**Point defects in crystals that contain oxygen: maximum atomic spin moment and gap between filled and empty levels**

The following table gives maximum atomic spin moment and gap between filled and empty levels for each of 16 point defects in crystals that contain oxygen, as calculated at the PBE0 level in VASP 6.6.1. These calculations start from structures that had previously been relaxed with PBE.

```
crystal     crystal structure                                                    defect  max. spin moment of an atom (μB)  gap between filled and empty levels (eV)
Sr2LaFeO6                 R-3                                Ba-doped, cell of 30 atoms                             3.028                                       2.6
MgNiO2                   R-3m                              Mg vacancy, cell of 27 atoms                             1.702                                       0.9
GaCuO2               P6_3/mmc                                Ni-doped, cell of 32 atoms                             0.812                                       2.4
Ba3SrNb2O9              P-3m1                                Mo-doped, cell of 30 atoms                             0.786                                       1.9
ZnBeO2                   P3m1                                Cu-doped, cell of 36 atoms                             0.738                                       3.3
Na2CuAgO4                 P-1                                 N-doped, cell of 24 atoms                             0.729                                       3.0
PbCO4                  I4_1md                              Pb vacancy, cell of 23 atoms                             0.451                                       1.2
Cu2O                    Pn-3m                          O interstitial, cell of 25 atoms                             0.434                                       0.0
MgZnO2                  P-6m2                                 N-doped, cell of 32 atoms                             0.389                                       2.1
Ca4ZnO5                  I4/m                                                  8.33% Ga                             0.343                                       1.7
NaNO3                     R32                                Si-doped, cell of 45 atoms                             0.302                                       1.6
LiTaO3                    R3c                                                    25% Hf                             0.283                                       0.0
Si2GeO6                    C2                                                    25% Al                             0.249                                       0.0
Li16Nb2N8O                R-3  Li vacancy (next to 6 Li, 3 N and 1 O), cell of 26 atoms                             0.223                                       0.0
NaNbO3                    R3c                                Hf-doped, cell of 30 atoms                             0.169                                       0.6
ZrO2                 P4_2/nmc                                Sc-doped, cell of 24 atoms                             0.083                                       0.0
```

The maximum atomic spin moment and the gap between filled and empty levels tend to rise together: a larger maximum atomic spin moment usually comes with a larger gap between filled and empty levels. Against this trend, the Mg vacancy in MgNiO2 has a larger maximum atomic spin moment than N-doped MgZnO2 (1.702 μB versus 0.389 μB), and still the gap between filled and empty levels of the Mg vacancy in MgNiO2 is smaller: 0.9 eV against 2.1 eV. If the table is split into the 3 crystals that contain zinc and the remainder, the mean gap between filled and empty levels is 2.4 eV in the first group and 1.1 eV in the second.